For 7 crystals that contain fluorine, the elastic constant C11, minimum direct gap, bulk modulus and shear modulus given below were computed with SIESTA at the AM05 level.

| crystal | C11 (GPa) | minimum direct gap (eV) | bulk modulus (GPa) | shear modulus (GPa) |
|---|---|---|---|---|
| TiSF2 (P4/mmm) | 236.3 | 0.19 | 97.8 | 51.3 |
| HfSF2 (P4/mmm) | 259.0 | 1.53 | 104.2 | 49.4 |
| ZrSF2 (P4/mmm) | 216.1 | 1.19 | 88.6 | 40.1 |
| CaClF (P4/nmm) | 98.1 | 5.77 | 55.2 | 28.2 |
| PbClF (P4/nmm) | 86.3 | 3.38 | 56.9 | 20.9 |
| BaClF (P4/nmm) | 78.8 | 5.81 | 47.0 | 20.5 |
| SnClF (P4/nmm) | 88.7 | 2.76 | 54.1 | 20.4 |

The minimum direct gap ranges from 0.19 eV for TiSF2 to 5.81 eV for BaClF. Crystals with a larger minimum direct gap tend to have a lower elastic constant C11. One departure from the trend concerns HfSF2 and TiSF2: the minimum direct gap of HfSF2 is larger (1.53 eV versus 0.19 eV), yet its elastic constant C11 (259.0 GPa) is higher than that of TiSF2 (236.3 GPa).